### The ionisation energy and band gap of films that contain yttrium

In the following table, 6 films that contain yttrium are compared by their ionisation energy and band gap, each value calculated with LAK in VASP. The crystal structures had been relaxed beforehand with r2SCAN.

```
crystal	crystal structure	film	ionisation energy (eV)	band gap (eV)
YN(001)	rock salt	14.6 Å	3.466	0.759
Ba2YNbO6(110)	Fm-3m	12.0 Å	5.457	2.681
RbYS2(11-20)	R-3m	8.2 Å	4.804	2.963
LaYO3(11-20)	P-3m1	7.5 Å	4.385	3.145
YAsO4(001)	I4_1/a	11.1 Å	7.758	4.697
YClO(100)	P4/nmm	9.7 Å	6.252	4.787
```

At one end of the range lies YClO(100), with a band gap of 4.787 eV. At the other lies YN(001), with 0.759 eV. On the whole, a higher ionisation energy goes with a larger band gap in this table. An exception to the tendency is found in Ba2YNbO6(110) and LaYO3(11-20), where the ionisation energy is higher for Ba2YNbO6(110) (5.457 eV versus 4.385 eV) while the band gap of Ba2YNbO6(110) is smaller (2.681 eV versus 3.145 eV).